### Crystals that contain germanium compared by minimum direct gap, mean nearest-neighbour distance and density

We calculated the minimum direct gap, mean nearest-neighbour distance and density of 12 crystals that contain germanium with revTPSS in VASP, and the table summarizes the results. Keep in mind that the mean atomic mass is taken from the formula and is not an outcome of the calculations.

| crystal | structure | minimum direct gap (eV) | mean nearest-neighbour distance (Å) | density (g/cm³) | mean atomic mass (u) |
|---|---|---|---|---|---|
| Ca2Ge | antifluorite | 0.489 | 3.077 | 2.83 | 50.93 |
| TiSi3Ge4 | P-43m | 0.647 | 2.437 | 3.89 | 52.83 |
| SiGe3 | R3m | 0.420 | 2.423 | 4.57 | 61.49 |
| SiGe3 | P6_3mc | 0.220 | 2.418 | 4.58 | 61.49 |
| Sc2HfGeO7 | Cm | 4.640 | 1.899 | 4.97 | 41.18 |
| Ge3N4 | P6_3/m | 1.783 | 1.859 | 5.06 | 39.13 |
| SiGeO4 | Cmmm | 2.925 | 1.816 | 5.19 | 27.45 |
| Ge3N4 | I-43d | 1.610 | 1.874 | 5.59 | 39.13 |
| Ge4SnTe4Se | Cm | 0.385 | 2.802 | 6.17 | 99.86 |
| GeTe | R3m | 0.663 | 2.841 | 6.21 | 100.11 |
| HfGeO4 | P-42_1m | 2.477 | 1.951 | 7.85 | 52.52 |
| Hf3GeO8 | P-43m | 4.482 | 1.959 | 9.62 | 61.34 |

The mean nearest-neighbour distance and the mean atomic mass tend to go together in this table: a larger mean nearest-neighbour distance usually comes with a higher mean atomic mass. Compare Ca2Ge with SiGe3 (P6_3mc). Although Ca2Ge has the larger mean nearest-neighbour distance (3.077 Å versus 2.418 Å), its mean atomic mass of 50.93 u is lower than the 61.49 u of SiGe3 (P6_3mc). Looking at the mean nearest-neighbour distance column, the largest value is 3.077 Å for Ca2Ge and the smallest is 1.816 Å for SiGeO4.